Here we have 14 tellurium vacancies, and for each one the table lists the defect formation energy and density of states near the Fermi level, which we calculated with PBEsol in GPAW.

| crystal | crystal structure | defect | defect formation energy (eV) | DOS within 0.4 eV of the Fermi level (states/eV per atom) |
|---|---|---|---|---|
| Ti5Te4 | I4/m | Te vacancy, cell of 26 atoms | 2.15 | 0.934 |
| PdPtTe4 | P2/m | Te vacancy (next to 2 Pd and 1 Pt), cell of 23 atoms | 1.69 | 0.457 |
| TiBeTeC | R3m | Te vacancy, cell of 27 atoms | 0.61 | 0.455 |
| BaPd2TeC | P4mm | Te vacancy, cell of 29 atoms | 0.95 | 0.452 |
| PdPtTe2Se2 | Pm | Te vacancy (next to 1 Pd and 2 Pt), cell of 23 atoms | 1.89 | 0.425 |
| InTe | rock salt | Te vacancy, cell of 31 atoms | 0.92 | 0.390 |
| RuTe2 | Pa-3 | Te vacancy, cell of 23 atoms | 4.07 | 0.386 |
| In2TeSe | R-3m | Te vacancy, cell of 27 atoms | 1.22 | 0.364 |
| ScTaGe2Te2 | P4mm | Te vacancy (5-fold site), cell of 23 atoms | 2.32 | 0.355 |
| Mg3Cu2As2Te | P4/mmm | Te vacancy, cell of 31 atoms | 1.98 | 0.317 |
| Ga2GeTe4 | – | Te vacancy (next to 6 Ga), sheet, cell of 27 atoms | 0.97 | 0.286 |
| CdSnTe2 | R-3m | Te vacancy, cell of 27 atoms | 1.87 | 0.277 |
| Sn4Te3SeS4 | Cm | Te vacancy (site 2 of 3), cell of 23 atoms | 0.65 | 0.230 |
| LiGaTe2 | R3m | Te vacancy (next to 1 Ga and 3 Li), cell of 27 atoms | 0.60 | 0.059 |

Density of states near the Fermi level and defect formation energy don't seem to be connected in any clear way for these crystals. So two crystals can match in density of states near the Fermi level and still differ in defect formation energy: the Te vacancy in InTe and the Te vacancy in RuTe2 have 0.390 states/eV per atom and 0.386 states/eV per atom, but 0.92 eV and 4.07 eV.